I calculated the Fermi velocity, lattice parameter a and density of 14 crystals of the CsCl type with optB88-vdW, using SIESTA 5.4.2, and the values are collected below. I list the mean atomic mass for reference. It comes from the formula, not from the calculations.

| crystal | mean atomic mass (u) | mean Fermi velocity (×10⁵ m/s) | a (Å) | density (g/cm³) |
|---|---|---|---|---|
| LaMg | 81.61 | 3.8 | 3.9445 | 4.416 |
| LuHg | 187.78 | 5.0 | 3.5890 | 13.490 |
| MgAg | 66.09 | 13.1 | 3.3220 | 5.987 |
| HfPd | 142.46 | 5.3 | 3.3156 | 12.980 |
| CdCu | 87.98 | 14.2 | 3.1883 | 9.016 |
| TiPt | 121.47 | 3.7 | 3.1777 | 12.572 |
| TiPd | 77.14 | 3.5 | 3.1677 | 8.060 |
| PtRu | 148.07 | 3.9 | 3.1214 | 16.170 |
| TiRu | 74.47 | 7.0 | 3.0838 | 8.433 |
| AlCu | 45.26 | 9.5 | 3.0055 | 5.537 |
| TiNi | 53.28 | 3.4 | 3.0006 | 6.549 |
| MnNi | 56.82 | 3.6 | 2.9126 | 7.637 |
| AlNi | 42.84 | 7.4 | 2.9045 | 5.806 |
| FeSi | 41.97 | 1.7 | 2.7766 | 6.511 |

The density ranges from 4.416 g/cm³ for LaMg to 16.170 g/cm³ for PtRu. Most crystals with a higher mean atomic mass also have a higher density. Compared with TiNi, LaMg has a higher mean atomic mass (81.61 u against 53.28 u) and still a density that is lower (4.416 g/cm³ against 6.549 g/cm³). Although the atoms of LaMg are heavier than those of TiNi, LaMg has the lower density. This is because its volume per atom is larger (30.7 Å³ against 13.5 Å³). In the series TiNi 6.549 g/cm³, TiPd 8.060 g/cm³, TiPt 12.572 g/cm³, where one element moves down a group, the density rises at each step.